## Table of mean nearest-neighbour distance and minimum direct gap for a set of crystals of space group R3m that contain nitrogen

This table brings together the mean nearest-neighbour distance and minimum direct gap of 6 crystals of space group R3m that contain nitrogen. The numbers come from calculations with PBEsol in VASP 6.6.1. Unlike the other columns, the mean atomic mass is taken straight from the formula. Not every crystal here is known to be makeable. Calculations of this kind can't settle that, and some exist only on paper.

| crystal | mean nearest-neighbour distance (Å) | minimum direct gap (eV) | mean atomic mass (u) |
|---|---|---|---|
| Al3Ga2N5 | 1.902 | 2.8 | 29.04 |
| CaScTlN2 | 2.259 | 2.0 | 63.49 |
| AlB4P4N | 1.878 | 1.9 | 20.81 |
| YGa2InN4 | 2.230 | 1.3 | 49.90 |
| InBN2 | 1.701 | 0.8 | 38.41 |
| Y3Sc3InN7 | 2.323 | 0.8 | 43.89 |

For the 3 entries that contain indium, the mean minimum direct gap comes to 1.0 eV, while the remaining crystals average 2.2 eV. Across this set, knowing the minimum direct gap of a crystal says little about its mean atomic mass.